Crystals of two elements: calculated elastic constant C33 and volume per atom

The elastic constant C33 and volume per atom reported here for 15 crystals of two elements are calculated values. I obtained them with MACE-MPA-0, as implemented in MACE, and list them in the table. The mean atomic mass is given for reference and comes from the chemical formula, not from any calculation.

```json
[
  {"crystal": "Ba5Si3", "structure": "I4/mcm", "mean atomic mass (u)": 96.4, "C33 (GPa)": 35.2, "volume per atom (Å³)": 37.009},
  {"crystal": "Cd7Sb", "structure": "P4/mmm", "mean atomic mass (u)": 113.6, "C33 (GPa)": 56.5, "volume per atom (Å³)": 23.588},
  {"crystal": "TiO2", "structure": "P3_221", "mean atomic mass (u)": 26.6, "C33 (GPa)": 58.4, "volume per atom (Å³)": 19.718},
  {"crystal": "Cd7Si", "structure": "P4/mmm", "mean atomic mass (u)": 101.9, "C33 (GPa)": 62.9, "volume per atom (Å³)": 21.913},
  {"crystal": "CrSn2", "structure": "P6_422", "mean atomic mass (u)": 96.5, "C33 (GPa)": 64.2, "volume per atom (Å³)": 21.963},
  {"crystal": "Pd5Ge2", "structure": "R-3m", "mean atomic mass (u)": 96.8, "C33 (GPa)": 113.0, "volume per atom (Å³)": 15.826},
  {"crystal": "Al2Pd", "structure": "P-62m", "mean atomic mass (u)": 53.5, "C33 (GPa)": 120.0, "volume per atom (Å³)": 15.412},
  {"crystal": "Al2Cu", "structure": "I4/mmm", "mean atomic mass (u)": 39.2, "C33 (GPa)": 144.0, "volume per atom (Å³)": 14.597},
  {"crystal": "Ta3Sb2", "structure": "R-3m", "mean atomic mass (u)": 157.3, "C33 (GPa)": 159.0, "volume per atom (Å³)": 20.625},
  {"crystal": "In2O3", "structure": "R-3c", "mean atomic mass (u)": 55.5, "C33 (GPa)": 197.5, "volume per atom (Å³)": 13.236},
  {"crystal": "Fe4Co3", "structure": "R-3m", "mean atomic mass (u)": 57.2, "C33 (GPa)": 252.3, "volume per atom (Å³)": 11.738},
  {"crystal": "HfO2", "structure": "P4_2/nmc", "mean atomic mass (u)": 70.2, "C33 (GPa)": 264.4, "volume per atom (Å³)": 11.251},
  {"crystal": "NbSe", "structure": "NiAs type", "mean atomic mass (u)": 85.9, "C33 (GPa)": 271.6, "volume per atom (Å³)": 17.567},
  {"crystal": "Si3N4", "structure": "P31c", "mean atomic mass (u)": 20.0, "C33 (GPa)": 442.7, "volume per atom (Å³)": 10.643},
  {"crystal": "GeO2", "structure": "rutile", "mean atomic mass (u)": 34.9, "C33 (GPa)": 474.8, "volume per atom (Å³)": 9.728}
]
```

The calculated elastic constant C33 is lowest for Ba5Si3, with 35.2 GPa, and highest for GeO2, with 474.8 GPa. I observe a general tendency for the volume per atom to be smaller in crystals whose elastic constant C33 is higher, with some exceptions. An exception is Ta3Sb2: its elastic constant C33 of 159.0 GPa is higher than that of Pd5Ge2 (113.0 GPa), but its volume per atom is larger, 20.625 Å³ compared with 15.826 Å³.